# Computed density and formation energy for crystals of space group C2/m

Calculations with PBEsol in the unnamed plane-wave code gave the density and formation energy of 11 crystals of space group C2/m, which are listed in the table. The mean atomic mass in the table was not a calculated result but followed from the formula.

```
crystal	density (g/cm³)	mean atomic mass (u)	formation energy (eV/atom)
SrCa4O5	3.8	32.79	-2.98
GdGa3O6	6.2	46.24	-2.25
Ti3CrN4	5.8	31.45	-1.58
Sr3Nb2S7	4.1	56.09	-1.54
ScB2N3	3.4	18.10	-1.04
WP2	9.4	81.93	-0.49
HgSn5Se6	6.8	105.66	-0.38
Fe3Se4	7.5	69.06	-0.30
FePt	15.5	125.46	-0.15
HfTa2CrW2	15.8	160.01	0.10
Ni2BC	7.3	35.05	0.12
```

Crystals with a higher formation energy mostly had a higher density as well. ScB2N3 (formation energy -1.04 eV/atom, density 3.4 g/cm³) and GdGa3O6 (formation energy -2.25 eV/atom, density 6.2 g/cm³) did not fit: the crystal with the higher formation energy had the lower density. The comparison of Ni2BC with WP2 also went against the tendency: with the higher formation energy of the two (0.12 eV/atom against -0.49 eV/atom), Ni2BC still had the lower density (7.3 g/cm³ against 9.4 g/cm³). The highest formation energy in the table belonged to Ni2BC (0.12 eV/atom), the lowest to SrCa4O5 (-2.98 eV/atom).